The table below lists the minimum optical phonon frequency and density of 9 crystals that contain sulfur, all calculated with r2SCAN in the unnamed code.

| crystal | min. optical phonon at Γ (cm⁻¹) | density (g/cm³) |
|---|---|---|
| MgCd2Se2S (I-4m2) | 49.9 | 4.537 |
| Ga2S3 (R-3) | 75.9 | 4.175 |
| AlCu2BS4 (I-4) | 90.9 | 3.767 |
| In2S3 (C2/m) | -58.4 | 4.525 |
| In2CuAgS4 (I-4) | 47.6 | 4.811 |
| Bi4TeSO4 (Cmmm) | -54.9 | 9.190 |
| CuS (P4_2/mmc) | 129.7 | 4.449 |
| Hg5Te2Se2S (R3m) | 13.8 | 7.720 |
| ZnCu2SnSe3S (Cm) | 61.4 | 5.417 |

There is a clear tendency here for a higher minimum optical phonon frequency to come with a lower density. The trend does not hold for ZnCu2SnSe3S and In2S3. With 61.4 cm⁻¹ against -58.4 cm⁻¹, ZnCu2SnSe3S is the one whose minimum optical phonon frequency is higher, but its density is higher (5.417 g/cm³ against 4.525 g/cm³). Bi4TeSO4 has the highest density in the table, at 9.190 g/cm³, and AlCu2BS4 the lowest, at 3.767 g/cm³. Phonon frequencies below zero in the table are really imaginary ones, listed as negative numbers for convenience. Wherever they appear, the structure as given is not stable.